Crystals that contain iridium: Debye temperature and formation energy

The table lists Debye temperature and formation energy for 15 crystals that contain iridium, calculated with SevenNet-l3i5 in SevenNet 0.13.0.

| crystal | elastic Debye temperature (K) | formation energy (eV/atom) |
|---|---|---|
| Pd3Ir (Cu3Au type) | 292.38 | 0.1719 |
| CoRhIr2 (C2/m) | 358.93 | 0.0079 |
| Co2Ir (P-3m1) | 409.13 | 0.0303 |
| TaCoNiIr (Pmmm) | 297.59 | -0.4035 |
| Al6NiRh3IrRu (Fmmm) | 364.15 | -0.9709 |
| Mn9AgIr2N3 (P-3m1) | 352.59 | -0.1766 |
| Ca2Ir2S5O (Amm2) | 218.93 | -0.8898 |
| Ti2Co3Ir3 (R-3m) | 344.69 | -0.4894 |
| Ni3Ir (Cu3Au type) | 397.96 | 0.0533 |
| HfNiIrSi2 (Cccm) | 301.00 | -0.8316 |
| Ga2Ir (P4/mmm) | 207.12 | -0.3820 |
| TiNi2IrSi4 (Pm) | 368.05 | -0.4942 |
| CoNiIrMo (Pmmm) | 378.64 | -0.0810 |
| Ni2Pt3Ir5 (Cm) | 295.73 | 0.0561 |
| Co5Ir (C2/m) | 417.14 | 0.0242 |

Knowing the Debye temperature of an entry says little about its formation energy in this table. The formation energy is highest for Pd3Ir at 0.1719 eV/atom and lowest for Al6NiRh3IrRu at -0.9709 eV/atom.